Below are the electron affinity, surface energy and minimum direct gap of 10 films with (10-10) faces, all calculated with PBE using VASP.

| crystal | crystal structure | film | electron affinity (eV) | surface energy (J/m²) | minimum direct gap (eV) |
|---|---|---|---|---|---|
| Na3LiI4(10-10) | R-3m | 6.5 Å | 2.464 | 0.19 | 1.9 |
| CaMgS2(10-10) | R-3m | 4.5 Å | 2.815 | 0.72 | 2.3 |
| HfSiO4(10-10) | P6_3mc | 5.1 Å | 3.082 | 0.43 | 4.5 |
| CdTe(10-10) | P3_221 | 13.3 Å | 3.520 | 0.30 | 1.1 |
| ScGaN2(10-10) | R-3m | 3.6 Å | 3.597 | 1.53 | 1.1 |
| Li3Al2GaO6(10-10) | P31m | 13.9 Å | 4.059 | 0.97 | 1.8 |
| In6Sb3AsP2(10-10) | P31m | 6.7 Å | 4.245 | 0.35 | 1.1 |
| MgTe(10-10) | NiAs type | 14.7 Å | 4.415 | 0.41 | 1.5 |
| ZnHgSe2(10-10) | P6_3mc | 7.3 Å | 4.718 | 0.21 | 0.7 |
| KAlMo2O8(10-10) | P-3m1 | 4.9 Å | 5.855 | 1.92 | 0.7 |

The minimum direct gap and the electron affinity tend to move in opposite directions in this set. An exception to this is HfSiO4(10-10). Its minimum direct gap (4.5 eV) is larger than that of Na3LiI4(10-10) (1.9 eV), yet its electron affinity (3.082 eV) is larger than the 2.464 eV of Na3LiI4(10-10).